Computed mean nearest-neighbour distance and net spin moment per atom for films that contain palladium

Listed below are 8 films that contain palladium together with their mean nearest-neighbour distance and net spin moment per atom. These quantities were computed at the PBEsol level, and Quantum ESPRESSO was used for all calculations.

```json
[
  {"crystal": "Co6Pd(100)", "crystal structure": "C2/m", "film": "11.8 Å", "mean nearest-neighbour distance (Å)": 2.378, "net moment per atom (μB)": 1.549},
  {"crystal": "CoPd(111)", "crystal structure": "–", "film": "9 Å, Co at the surface", "mean nearest-neighbour distance (Å)": 2.536, "net moment per atom (μB)": 1.161},
  {"crystal": "CrPdSb2(10-10)", "crystal structure": "P-3m1", "film": "3.5 Å", "mean nearest-neighbour distance (Å)": 2.646, "net moment per atom (μB)": 1.013},
  {"crystal": "MnPdTe2(10-10)", "crystal structure": "P-3m1", "film": "3.6 Å", "mean nearest-neighbour distance (Å)": 2.740, "net moment per atom (μB)": 0.986},
  {"crystal": "Co2Pd7(311)", "crystal structure": "–", "film": "10 Å, Co at the surface", "mean nearest-neighbour distance (Å)": 2.565, "net moment per atom (μB)": 0.740},
  {"crystal": "InNi3Pd(100)", "crystal structure": "–", "film": "7 Å, In at the surface", "mean nearest-neighbour distance (Å)": 2.515, "net moment per atom (μB)": 0.360},
  {"crystal": "SrFePdGe2(100)", "crystal structure": "I-4m2", "film": "6.4 Å", "mean nearest-neighbour distance (Å)": 2.548, "net moment per atom (μB)": 0.358},
  {"crystal": "CoPdO2(11-20)", "crystal structure": "R-3m", "film": "8.4 Å", "mean nearest-neighbour distance (Å)": 1.885, "net moment per atom (μB)": 0.132}
]
```

Among the crystals considered, Co6Pd(100) has the largest net spin moment per atom, at 1.549 μB, while the smallest net spin moment per atom, 0.132 μB, is obtained for CoPdO2(11-20). The net spin moment per atom does not vary in any systematic way with the mean nearest-neighbour distance for these crystals. For CoPd(111) and SrFePdGe2(100), the mean nearest-neighbour distance is practically identical, at 2.536 Å and 2.548 Å, whereas the net spin moment per atom differs markedly, at 1.161 μB and 0.358 μB.